We ran PBE calculations in VASP 6.6.1 for 8 crystals that contain niobium, and the table shows the resulting minimum direct gaps. Structure relaxation was done in an earlier step, using LDA. No calculation was needed for the mean atomic mass, because it is set by the formula of each crystal.

```
crystal,mean atomic mass (u),minimum direct gap (eV)
NaNbO3 (R3c),32.78,2.77
ScNbCo2Sb2 (R3m),83.21,1.22
NbBO4 (I4_1/amd),27.95,2.92
LaLuNb2O8 (C2),52.31,3.76
LiNbO3 (R3c),29.57,3.56
LaNbPb2O6 (Pmm2),74.22,2.02
ScNbPb2O6 (Pmm2),64.83,2.29
TaNbO5 (Pmc2_1),50.55,2.77
```

On the whole, mean atomic mass and minimum direct gap move in opposite directions here: a higher mean atomic mass usually comes with a smaller minimum direct gap. One exception is LaLuNb2O8. Its mean atomic mass is higher than that of NaNbO3 (52.31 u against 32.78 u), yet its minimum direct gap is larger (3.76 eV against 2.77 eV).